### A survey of crystals of the Cu3Au type: computed lattice parameters a

For 13 crystals of the Cu3Au type, the lattice parameters a listed in the table are results of calculations carried out with VASP at the PBE level. The column of mean atomic masses derives from the formulas and not from the calculations.

| crystal | mean atomic mass (u) | a (Å) |
|---|---|---|
| Ba3Cd | 131.1 | 5.782 |
| Ir3B | 146.9 | 3.748 |
| RuB3 | 33.4 | 3.190 |
| MoPb3 | 179.4 | 4.682 |
| AgO3 | 39.0 | 3.437 |
| ZrV3 | 61.0 | 4.017 |
| ScIn3 | 97.4 | 4.539 |
| SnCl3 | 56.3 | 4.549 |
| Ti3Al | 42.6 | 4.051 |
| Cs3Pt | 148.5 | 5.676 |
| MoSe3 | 83.2 | 4.205 |
| GaSi3 | 38.5 | 3.975 |
| BO3 | 14.7 | 3.176 |

The lattice parameter a spans the range from 3.176 Å for BO3 to 5.782 Å for Ba3Cd. Taken together, the entries show the mean atomic mass growing with the lattice parameter a in most cases, so that a larger lattice parameter a mostly goes with a higher mean atomic mass. One departure from the trend concerns SnCl3 and Ir3B. Although the lattice parameter a of SnCl3 is larger, at 4.549 Å compared with 3.748 Å, its mean atomic mass is lower, 56.3 u against 146.9 u. A mean lattice parameter a of 3.371 Å is found for the 3 crystals that contain boron, whereas the others reach an average of 4.491 Å.